## Calculated band gaps for crystals that contain nitrogen

Using GPAW 26.7.0 with PBE0@PBE, I calculated the band gaps of 10 crystals that contain nitrogen, as listed below. The structures were not relaxed in these runs, as that had already been done with PBE. Unlike the other columns, the mean atomic mass came from the formula alone.

\begin{tabular}{lrrr}
\hline
crystal & structure & band gap (eV) & mean atomic mass (u) \\
\hline
Si3N4 & P31c & 6.80 & 20.04 \\
Al7GaN8 & P3m1 & 5.35 & 23.17 \\
Al6GaBN8 & P-42m & 5.17 & 22.16 \\
Al2GaInN4 & I-4 & 3.74 & 36.82 \\
Li2SnN2 & P-3m1 & 3.48 & 32.12 \\
InAlN2 & I-42d & 2.97 & 42.45 \\
Zr3Ge3N8 & R3 & 2.92 & 43.12 \\
Zr2N2O & P2\_1/m & 2.85 & 45.29 \\
WN2 & P6\_3/mmc & 2.57 & 70.62 \\
Ga2B3P2N3 & Cm & 2.55 & 27.58 \\
\hline
\end{tabular}

Crystals with a larger band gap mostly had a lower mean atomic mass. InAlN2 and Ga2B3P2N3 did not fit this. The band gap of InAlN2 was larger (2.97 eV against 2.55 eV), but its mean atomic mass was higher, 42.45 u against 27.58 u. The band gap ranged from 2.55 eV for Ga2B3P2N3 up to 6.80 eV for Si3N4. A close pair in band gap was WN2 and Ga2B3P2N3, at 2.57 eV and 2.55 eV. Their mean atomic mass was not close at all: 70.62 u and 27.58 u.